This table contains 15 films that contain cobalt together with their density of states near the Fermi level and mean nearest-neighbour distance, each calculated with PBE as implemented in VASP 6.6.1.

```
crystal           crystal structure                    film  DOS within 0.2 eV of the Fermi level (states/eV per atom)  mean nearest-neighbour distance (Å)
FeCoB(010)                     Pbcm                   5.0 Å                                                      1.058                                1.973
CoPtSeO(11-20)                  R3m                   4.7 Å                                                      0.973                                2.020
YCo2B2(101)                  I4/mmm                   6.6 Å                                                      0.469                                2.107
CoNiSi2(100)                 Pmn2_1                   9.5 Å                                                      0.445                                2.248
VCoSi(010)                     Pnma                   5.3 Å                                                      1.494                                2.295
Co2NiSiGe(11-20)              P-6m2                   3.8 Å                                                      1.016                                2.297
CoNiGe2(010)                 Pmc2_1                  11.9 Å                                                      0.400                                2.331
CoSi(110)                 CsCl type                  11.8 Å                                                      0.558                                2.353
AlCo(100)                      Pmmn                   8.0 Å                                                      0.983                                2.429
Al2CoNi(001)                   Cmcm                   6.1 Å                                                      0.576                                2.450
ZnCo(10-10)               NiAs type                   9.0 Å                                                      0.907                                2.466
MnCoNiPd(110)                  Pmm2                   6.5 Å                                                      0.945                                2.478
Ti5Co2Cu3(100)                    –  8 Å, Co at the surface                                                      1.089                                2.482
CoPt(11-20)                    R-3m                   5.4 Å                                                      1.324                                2.505
TaCo2Ag(110)                Heusler                   6.4 Å                                                      0.895                                2.535
```

Among the listed crystals, the density of states near the Fermi level is highest for VCoSi(010) (1.494 states/eV per atom) and lowest for CoNiGe2(010) (0.400 states/eV per atom). Within this table, the mean nearest-neighbour distance cannot be inferred from the density of states near the Fermi level. The two show no clear trend.

For CoPtSeO(11-20) and AlCo(100), the density of states near the Fermi level differs only slightly (0.973 states/eV per atom against 0.983 states/eV per atom), whereas the mean nearest-neighbour distance differs considerably (2.020 Å against 2.429 Å). The 5 crystals that contain nickel have a mean density of states near the Fermi level of 0.676 states/eV per atom, compared with 0.975 states/eV per atom for the others.